Crystals of two elements: formation energy, density of states near the Fermi level and density

Listed below are the formation energy, density of states near the Fermi level and density of 11 crystals of two elements, as calculated with PW91 in SIESTA. Of the listed quantities, only the mean atomic mass is not a calculated result, since the formula fixes it.

| crystal | formation energy (eV/atom) | DOS within 0.2 eV of the Fermi level (states/eV per atom) | density (g/cm³) | mean atomic mass (u) |
|---|---|---|---|---|
| CuAu5 (R32) | 0.0046 | 0.310 | 16.969 | 174.73 |
| NiW (P4/mmm) | 0.0584 | 0.957 | 14.980 | 121.27 |
| TaMo5 (P2/m) | -0.0678 | 0.524 | 11.275 | 110.12 |
| CaPd5 (P6/mmm) | -0.4022 | 0.933 | 8.642 | 95.36 |
| FeNi (P4/mmm) | -0.0893 | 0.619 | 8.411 | 57.27 |
| MoN (P-62m) | -0.4789 | 0.874 | 8.304 | 54.98 |
| PdSi (rock salt) | -0.0838 | 0.524 | 6.827 | 67.25 |
| ScAg (CsCl type) | -0.3134 | 0.843 | 6.300 | 76.41 |
| PdSi (zinc blende) | 0.0211 | 0.446 | 5.462 | 67.25 |
| Li5Zr2 (R-3m) | 0.3597 | 0.747 | 2.606 | 31.02 |
| Li5Zn2 (R-3m) | -0.1064 | 0.434 | 2.493 | 23.64 |

No clear connection between density of states near the Fermi level and formation energy can be seen in these data. At the top end of the formation energy range stands Li5Zr2 with 0.3597 eV/atom. The bottom end is MoN with -0.4789 eV/atom.